Density and volume per atom of crystals of space group Pmm2 that contain phosphorus

The density and volume per atom given here for 19 crystals of space group Pmm2 that contain phosphorus were obtained by calculation, using r2SCAN as implemented in VASP. The mean atomic mass needs no calculation. It is given by the formula of each crystal.

```json
[
  {"crystal": "B4SbAsP2", "density (g/cm³)": 4.603, "mean atomic mass (u)": 37.7, "volume per atom (Å³)": 13.61},
  {"crystal": "TaVMo2P4", "density (g/cm³)": 7.841, "mean atomic mass (u)": 68.5, "volume per atom (Å³)": 14.50},
  {"crystal": "Mo2AsP", "density (g/cm³)": 8.078, "mean atomic mass (u)": 74.4, "volume per atom (Å³)": 15.30},
  {"crystal": "TaNb3P4", "density (g/cm³)": 7.619, "mean atomic mass (u)": 72.9, "volume per atom (Å³)": 15.90},
  {"crystal": "AlGa3P3N", "density (g/cm³)": 4.069, "mean atomic mass (u)": 42.9, "volume per atom (Å³)": 17.50},
  {"crystal": "MgSnP2C2", "density (g/cm³)": 3.332, "mean atomic mass (u)": 38.2, "volume per atom (Å³)": 19.02},
  {"crystal": "AlGa3As3P", "density (g/cm³)": 4.613, "mean atomic mass (u)": 61.5, "volume per atom (Å³)": 22.14},
  {"crystal": "Al4As3P", "density (g/cm³)": 3.394, "mean atomic mass (u)": 45.5, "volume per atom (Å³)": 22.24},
  {"crystal": "Al3InAs2P2", "density (g/cm³)": 3.699, "mean atomic mass (u)": 50.9, "volume per atom (Å³)": 22.87},
  {"crystal": "AlInAsP", "density (g/cm³)": 4.258, "mean atomic mass (u)": 61.9, "volume per atom (Å³)": 24.15},
  {"crystal": "ZnIn2SnP4", "density (g/cm³)": 4.609, "mean atomic mass (u)": 67.2, "volume per atom (Å³)": 24.21},
  {"crystal": "Ga2SbP", "density (g/cm³)": 4.995, "mean atomic mass (u)": 73.0, "volume per atom (Å³)": 24.28},
  {"crystal": "Ga2InSbAsP", "density (g/cm³)": 5.226, "mean atomic mass (u)": 80.3, "volume per atom (Å³)": 25.52},
  {"crystal": "GaIn3As2P2", "density (g/cm³)": 5.079, "mean atomic mass (u)": 78.2, "volume per atom (Å³)": 25.58},
  {"crystal": "In4AsP3", "density (g/cm³)": 4.932, "mean atomic mass (u)": 78.4, "volume per atom (Å³)": 26.39},
  {"crystal": "Ga4Sb3P", "density (g/cm³)": 5.295, "mean atomic mass (u)": 84.4, "volume per atom (Å³)": 26.46},
  {"crystal": "MgZnPI", "density (g/cm³)": 3.683, "mean atomic mass (u)": 61.9, "volume per atom (Å³)": 27.90},
  {"crystal": "AlInBiP", "density (g/cm³)": 5.548, "mean atomic mass (u)": 95.4, "volume per atom (Å³)": 28.56},
  {"crystal": "In3SbAsP", "density (g/cm³)": 5.352, "mean atomic mass (u)": 95.4, "volume per atom (Å³)": 29.59}
]
```

The volume per atom and the mean atomic mass tend to go together in this table: a larger volume per atom usually comes with a higher mean atomic mass. Not every pair follows the trend. Al4As3P, whose volume per atom is larger than that of TaVMo2P4 (22.24 Å³ versus 14.50 Å³), has a mean atomic mass of 45.5 u, which is lower than the 68.5 u found for TaVMo2P4. A further exception is Al3InAs2P2 compared with Mo2AsP: Al3InAs2P2 has the larger volume per atom (22.87 Å³ against 15.30 Å³), yet its mean atomic mass of 50.9 u is lower than the 74.4 u found for Mo2AsP. For the 8 crystals in the table that contain indium, the volume per atom averages 25.86 Å³, while the remaining crystals average 19.90 Å³. In3SbAsP has the largest volume per atom in this set, 29.59 Å³, while B4SbAsP2 has the smallest, 13.61 Å³.